**Calculated distance to the site's neighbours and change in volume per atom of point defects in crystals that contain nitrogen**

The distance to the site's neighbours and change in volume per atom of 10 point defects in crystals that contain nitrogen are given below. These values come from calculations with PET-MAD-S 1.6 in UPET.

| crystal | crystal structure | defect | mean distance to neighbours (Å) | change in volume (%) |
|---|---|---|---|---|
| Zr3Hf2NbN6 | P3m1 | 11.1% Ta | 2.24 | -0.72 |
| TaNbN2 | P3m1 | 11.1% Mo | 2.20 | -0.27 |
| ZrWN2 | P-6 | 11.1% Hf | 2.11 | -0.11 |
| HfWN2 | P-6 | 16.7% Mo | 2.02 | -0.08 |
| Hf2Ti3CN4 | I4mm | 10% Zr | 2.25 | 0.21 |
| AlGaAsN | P3m1 | Sb-doped, cell of 36 atoms | 2.52 | 1.60 |
| ZrHf3N4 | Imm2 | 6.67% Bi | 2.44 | 2.22 |
| Zr3InN2 | P6_3/mmc | S-doped, cell of 36 atoms | 2.47 | 2.30 |
| Zr5C2N3 | R-3m | 25% P | 2.61 | 3.87 |
| W6MoN7 | P-6m2 | 14.3% Cl | 2.68 | 9.32 |

The distance to the site's neighbours ranges from 2.02 Å for HfWN2 with 16.7% Mo to 2.68 Å for W6MoN7 with 14.3% Cl. So W6MoN7 with 14.3% Cl has the largest value, and HfWN2 with 16.7% Mo has the smallest. The distance to the site's neighbours and the change in volume per atom go roughly hand in hand here. A larger distance to the site's neighbours generally comes with a larger change in volume per atom. An exception to the trend: Zr3Hf2NbN6 with 11.1% Ta has a larger distance to the site's neighbours than HfWN2 with 16.7% Mo (2.24 Å against 2.02 Å), but a smaller change in volume per atom (-0.72 % against -0.08 %). Split the table into two groups. The 4 crystals that contain hafnium have a mean distance to the site's neighbours of 2.24 Å. The others have a mean of 2.43 Å.